The table contains 7 crystals of space group P3m1. For each crystal it shows the bulk modulus, elastic constant C11, effective electron mass and maximum zone-centre phonon frequency without LO shift, calculated with PBE in VASP.

| crystal | bulk modulus (GPa) | C11 (GPa) | electron mass (mₑ) | max. phonon at Γ, no LO shift (cm⁻¹) |
|---|---|---|---|---|
| MgZn2CdTe4 | 38 | 59 | 0.088 | 263.31 |
| Cd3SeS2 | 50 | 77 | 0.096 | 277.72 |
| Zn2Cd2SeS3 | 57 | 85 | 0.122 | 311.22 |
| AlIn5P6 | 63 | 114 | 0.064 | 423.00 |
| Mg2ZnCdO4 | 110 | 157 | 0.247 | 595.00 |
| LuYO3 | 146 | 251 | 0.460 | 502.87 |
| MgSiN2 | 150 | 285 | 0.271 | 1024.46 |

Of all crystals in the table, LuYO3 has the largest effective electron mass and AlIn5P6 the smallest. In general, the bulk modulus is higher where the effective electron mass is larger, although there are exceptions. Compare Cd3SeS2 and AlIn5P6. Cd3SeS2 has the larger effective electron mass, 0.096 mₑ against 0.064 mₑ. Its bulk modulus, however, is lower: 50 GPa against 63 GPa. The mean effective electron mass is 0.138 mₑ for the 4 crystals that contain cadmium and 0.265 mₑ for the crystals that do not.